Table of elastic constant C12 and Debye temperature for crystals that contain cadmium

For 9 crystals that contain cadmium, we calculated the elastic constant C12 and Debye temperature with SevenNet-0, using SevenNet. The results are collected in the table below.

| crystal | C12 (GPa) | elastic Debye temperature (K) |
|---|---|---|
| Cd2GeSnO6 (R3) | 130.47 | 353 |
| MgZn6CdS8 (P-42m) | 54.97 | 319 |
| MgCd2NiO4 (P3m1) | 78.87 | 273 |
| MgCdSe2 (P-4m2) | 26.68 | 210 |
| Cd3TeSeS (P3m1) | 31.80 | 161 |
| Mn2CdO4 (I4_1/a) | 91.24 | 360 |
| LaCeCd3Pb3 (P-4m2) | 45.01 | 148 |
| Li6Ga5Cd (P3m1) | 31.87 | 137 |
| ZnCdO2 (P-4m2) | 68.41 | 296 |

Looking at the elastic constant C12, the largest value belongs to Cd2GeSnO6 (130.47 GPa) and the smallest to MgCdSe2 (26.68 GPa). Crystals with a higher elastic constant C12 mostly show a higher Debye temperature too, although not every pair need follow this. MgCd2NiO4 and MgZn6CdS8 run against this pattern. MgCd2NiO4 has the higher elastic constant C12 (78.87 GPa vs. 54.97 GPa), and still its Debye temperature, 273 K, is lower than the 319 K found for MgZn6CdS8. LaCeCd3Pb3 and MgCdSe2 form a further exception. At 45.01 GPa, LaCeCd3Pb3 has a higher elastic constant C12 than MgCdSe2, which reaches 26.68 GPa. Its Debye temperature, however, is lower than that of MgCdSe2, with 148 K against 210 K. Averaged over the 4 crystals that contain oxygen, the elastic constant C12 is 92.25 GPa. For the remaining crystals it is 38.07 GPa.